# Worked example: net spin moment per atom, Fermi velocity and degree of spin polarisation near the Fermi level of crystals of two elements

For this exercise we take 10 crystals of two elements and tabulate their net spin moment per atom, Fermi velocity and degree of spin polarisation near the Fermi level, values that were calculated with LDA using SIESTA 5.4.2. The calculations were done on structures relaxed beforehand with a separate method, PBEsol.

```
crystal	net moment per atom (μB)	mean Fermi velocity (×10⁵ m/s)	degree of spin polarisation (%)
FePt (I4_1/amd)	1.6	2.992	53
NiPd (CsCl type)	0.4	2.662	34
VCo2 (Immm)	0.3	2.269	31
CoAg (R-3m)	0.8	2.997	75
Co3Pd (Cmmm)	1.3	2.846	75
Fe3Si (Fm-3m)	1.2	2.238	2
FePd (R-3m)	1.6	3.876	68
Fe3Sn (Fm-3m)	1.5	3.252	33
GaFe3 (Fm-3m)	1.5	2.542	41
FeCo (I4_1/amd)	1.8	2.166	10
```

- Broadly speaking, the crystals with a higher degree of spin polarisation near the Fermi level are also those with a higher Fermi velocity, though the link is a tendency rather than a rule.
- Co3Pd and Fe3Sn go against this tendency. Co3Pd has the higher degree of spin polarisation near the Fermi level (75 % against 33 %), yet its Fermi velocity is lower: 2.846 ×10⁵ m/s against 3.252 ×10⁵ m/s.
- Among the crystals, 3 contain palladium. Their mean Fermi velocity is 3.128 ×10⁵ m/s, against 2.637 ×10⁵ m/s for the others.